**Calculated band gap and density for crystals that contain indium**

Here are calculated values for 8 crystals that contain indium, covering band gap and density, obtained with r2SCAN using VASP 6.6.1.

| crystal | structure | band gap (eV) | density (g/cm³) |
|---|---|---|---|
| InNO4 | P3_121 | 2.4 | 5.37 |
| YSc2In2N5 | I4mm | 1.1 | 6.27 |
| AlIn2Ni3 | P-3m1 | 0.0 | 8.51 |
| InAg3Au3Sn | P3m1 | 0.0 | 12.75 |
| In2Se3 | P6_1 | 1.6 | 5.18 |
| In3Ni6Cu2Ag | P-6m2 | 0.0 | 8.29 |
| InF | CsCl type | 0.0 | 6.16 |
| InSe | rock salt | 0.0 | 6.38 |

Of all the entries, InAg3Au3Sn shows the highest density (12.75 g/cm³) and In2Se3 the lowest (5.18 g/cm³). There is a general tendency for the density to be lower where the band gap is larger, with some exceptions. The trend breaks for InNO4 relative to In2Se3, where a larger band gap (2.4 eV rather than 1.6 eV) comes with a density that is higher, namely 5.37 g/cm³ rather than 5.18 g/cm³.

These results do not show whether each crystal can be made in practice, and some of them exist only on paper.